### Overview of the calculated formation energy, lattice parameter a and minimum direct gap of crystals of space group P3m1 that contain sulfur

The table reports formation energy, lattice parameter a and minimum direct gap for 10 crystals of space group P3m1 that contain sulfur. These values were not measured but calculated, with PBE+D3(BJ) in GPAW 26.7.0.

\begin{tabular}{lrrr}
\hline
crystal & formation energy (eV/atom) & a (Å) & minimum direct gap (eV) \\
\hline
W4Se7S & -0.6025 & 3.2615 & 1.1 \\
Al2Ga5InS8 & -0.7567 & 3.6224 & 1.4 \\
Hf3SeS5 & -1.6399 & 3.6265 & 1.3 \\
Zr2HfSeS5 & -1.6363 & 3.6384 & 1.0 \\
ZrHfSn2S8 & -1.1223 & 3.6406 & 1.6 \\
Hf3PtSe5S3 & -1.2230 & 3.6788 & 1.0 \\
TiSn3Se4S4 & -0.6298 & 3.6799 & 0.3 \\
Sn3Se5S & -0.3990 & 3.8057 & 0.8 \\
AlBiS3 & -0.7283 & 3.8336 & 1.6 \\
MgCdSeS & -0.9966 & 4.1525 & 1.3 \\
\hline
\end{tabular}

For the crystals considered here, formation energy and lattice parameter a vary largely independently of each other. The lattice parameter a is largest for MgCdSeS (4.1525 Å) and smallest for W4Se7S (3.2615 Å).